Outward shift of the neighbours and density of states near the Fermi level of point defects in crystals that contain titanium

For each of 10 point defects in crystals that contain titanium, the outward shift of the neighbours and density of states near the Fermi level were calculated using PBEsol as implemented in VASP 6.6.1, and the results are collected in the following table.

| crystal | crystal structure | defect | mean outward shift of neighbours (Å) | DOS within 0.4 eV of the Fermi level (states/eV per atom) |
|---|---|---|---|---|
| TiNbCo4 | F-43m | Ti-on-Co antisite, cell of 24 atoms | 0.01 | 1.359 |
| HfTiN2 | P4/mmm | N vacancy (next to 4 Hf and 2 Ti), cell of 31 atoms | 0.04 | 0.413 |
| TiIrO4 | Cmmm | Ir-on-Ti antisite, cell of 24 atoms | 0.03 | 0.374 |
| TiAlRu2 | P4/mmm | Ru vacancy, cell of 31 atoms | −0.03 | 0.629 |
| Ti3TaAl8 | Cm | Al vacancy (site 1 of 5), cell of 23 atoms | −0.02 | 0.519 |
| HfTiSi4 | Amm2 | Ti-on-Si antisite (site 4 of 4), cell of 30 atoms | 0.04 | 0.380 |
| Ti2CN | P-3m1 | C vacancy (site 2 of 2), cell of 47 atoms | 0.07 | 0.327 |
| TiSi | Cmmm | Si-on-Ti antisite, cell of 32 atoms | −0.02 | 0.606 |
| HfTi2CN2 | I4mm | Hf vacancy, cell of 29 atoms | 0.09 | 0.270 |
| Hf2TiNbN4 | Pmmm | Ti-on-Nb antisite, cell of 32 atoms | −0.05 | 0.394 |

The values of density of states near the Fermi level span the interval between 0.270 states/eV per atom, for the Hf vacancy in HfTi2CN2, and 1.359 states/eV per atom, for the Ti-on-Co antisite in TiNbCo4. There is a general tendency for the outward shift of the neighbours to decrease as the density of states near the Fermi level increases. A comparison of the Ti-on-Co antisite in TiNbCo4 and the Ti-on-Nb antisite in Hf2TiNbN4 runs against this tendency. The Ti-on-Co antisite in TiNbCo4 has the higher density of states near the Fermi level of the two (1.359 states/eV per atom against 0.394 states/eV per atom), while its outward shift of the neighbours (0.01 Å) is larger than that of the Ti-on-Nb antisite in Hf2TiNbN4 (−0.05 Å). The mean density of states near the Fermi level is 0.351 states/eV per atom for the 4 crystals that contain nitrogen and 0.644 states/eV per atom for those that do not.